Films that contain phosphorus compared by surface energy, mean nearest-neighbour distance and band gap

Here we have 8 films that contain phosphorus. For each one, the surface energy, mean nearest-neighbour distance and band gap were calculated with PBE+D3(BJ) in CP2K.

```
crystal               crystal structure    film  surface energy (J/m²)  mean nearest-neighbour distance (Å)  band gap (eV)
CaCd2P2(11-20)                    P-3m1   4.3 Å                   0.95                                 2.66          1.108
AlGa2In3As3P3(10-10)               P31m  18.5 Å                   0.56                                 2.46          0.727
Al2GaAs2P(010)                     Imm2  12.0 Å                   1.01                                 2.39          1.170
Al2GaB3P3N3(10-10)                 P31m   9.6 Å                   1.70                                 1.72          1.653
In5SbAs2P2(100)                    Imm2   8.7 Å                   0.65                                 2.61          0.969
Al2AsP(11-20)                       R3m   9.9 Å                   1.06                                 2.37          0.867
GaIn2Sb2P(010)                     Imm2   6.7 Å                   0.64                                 2.63          0.000
InP(110)                    zinc blende   6.3 Å                   0.85                                 2.55          0.717
```

- In the table, Al2GaB3P3N3(10-10) has the highest surface energy. That value is 1.70 J/m². At the other end sits AlGa2In3As3P3(10-10), with 0.56 J/m².
- Now compare the band gap with the surface energy. Crystals whose band gap is larger mostly have a higher surface energy too. This is a tendency, not a strict rule.
- Not every pair follows this. For CaCd2P2(11-20), the band gap is 1.108 eV, above the 0.867 eV of Al2AsP(11-20). But the surface energy of CaCd2P2(11-20) is 0.95 J/m², which is lower than the 1.06 J/m² of Al2AsP(11-20).
- Group the crystals. The 4 that contain indium have a mean surface energy of 0.68 J/m². The remaining ones have a mean of 1.18 J/m².